What follows is a table of formation energy, density and lattice parameter a for 6 crystals of space group P-43m, computed with PW91 in GPAW 26.7.0.

| crystal | formation energy (eV/atom) | density (g/cm³) | a (Å) |
|---|---|---|---|
| Ga3AlAs4 | -0.393 | 4.7 | 5.75 |
| Al3InAs4 | -0.449 | 4.1 | 5.83 |
| GaAl3As4 | -0.482 | 4.0 | 5.74 |
| K4SnS4 | -0.987 | 2.4 | 6.57 |
| AlIn3As4 | -0.313 | 5.0 | 6.06 |
| Si3Ge5 | 0.027 | 4.1 | 5.64 |

Crystals with a higher formation energy mostly have a higher density as well, though not in every case. An exception shows up with Si3Ge5, whose formation energy of 0.027 eV/atom is higher than that of Ga3AlAs4 (-0.393 eV/atom). Its density, 4.1 g/cm³, is nonetheless lower than the 4.7 g/cm³ of Ga3AlAs4. Si3Ge5 has the highest formation energy here (0.027 eV/atom), and K4SnS4 the lowest (-0.987 eV/atom).